# Computed minimum direct gaps for a set of crystals that contain cadmium

For 11 crystals that contain cadmium, the minimum direct gaps are given in the following table. The values were obtained from calculations with HSE06@PBE in GPAW. For the relaxation of the crystal structures, which was done before these calculations, PBEsol had been used. Unlike the other values, the mean atomic mass is not a calculated result. It is taken from the formula.

```
crystal	minimum direct gap (eV)	mean atomic mass (u)
MgAl4CdO8 (F-43m)	5.291	27
Mg2ZnCdO4 (P-4m2)	2.981	36
K2CdSe2O6 (R-3m)	5.598	40
KCdF3 (cubic perovskite)	7.017	42
CdSiCS (P3m1)	1.755	46
HfCdAs2O8 (I-4m2)	5.111	47
Mg3Cd5O8 (Pm)	1.933	48
MgCdS2 (R3m)	2.894	50
ZnCd2S3 (C2)	2.367	64
SrCdAsF (P4/nmm)	1.726	73
CdSnSe2 (R3m)	1.743	97
```

It can be seen that mean atomic mass and minimum direct gap mostly run in opposite directions: the crystals with a higher mean atomic mass usually have a smaller minimum direct gap. Not all crystals follow the trend, as MgCdS2 and CdSiCS show. The mean atomic mass is higher for MgCdS2 (50 u versus 46 u), but the minimum direct gap of MgCdS2, 2.894 eV, is larger than that of CdSiCS, 1.755 eV. For KCdF3, the minimum direct gap is largest in the table, at 7.017 eV. For SrCdAsF, it is smallest, at 1.726 eV.